### Band gap, volume per atom and density across a set of crystals that contain scandium

In VASP, with optPBE-vdW, the band gap, volume per atom and density were calculated for 7 crystals that contain scandium, and the table reports the results. The column of mean atomic mass needs no calculation, since it follows from the formula.

\begin{tabular}{lrrrr}
\hline
crystal & mean atomic mass (u) & band gap (eV) & volume per atom (Å³) & density (g/cm³) \\
\hline
ScGe2BiSe5 (R3m) & 88 & 0.213 & 26.8 & 5.5 \\
ScGe2SbTe5 (P3m1) & 106 & 0.457 & 30.4 & 5.8 \\
Sr2ScBiO6 (R-3) & 53 & 1.862 & 14.4 & 6.1 \\
Sc3AlN4 (Amm2) & 27 & 2.319 & 14.1 & 3.2 \\
ScN (P4\_2/mnm) & 29 & 2.068 & 15.1 & 3.2 \\
ScGe2BiTe5 (P3m1) & 115 & 0.685 & 31.0 & 6.2 \\
ScAl3N4 (Amm2) & 23 & 3.081 & 12.1 & 3.1 \\
\hline
\end{tabular}

In general, a higher mean atomic mass goes with a larger volume per atom in this table. Compare Sr2ScBiO6 and ScN. Although the mean atomic mass of Sr2ScBiO6 is higher (53 u against 29 u), its volume per atom (14.4 Å³) is smaller than the 15.1 Å³ of ScN.

Averaged over the 3 crystals that contain germanium, the volume per atom comes to 29.4 Å³. For the others the mean is 13.9 Å³. The volume per atom ranges from 12.1 Å³ for ScAl3N4 to 31.0 Å³ for ScGe2BiTe5. These results do not show whether each crystal can be made. Some are known only on paper.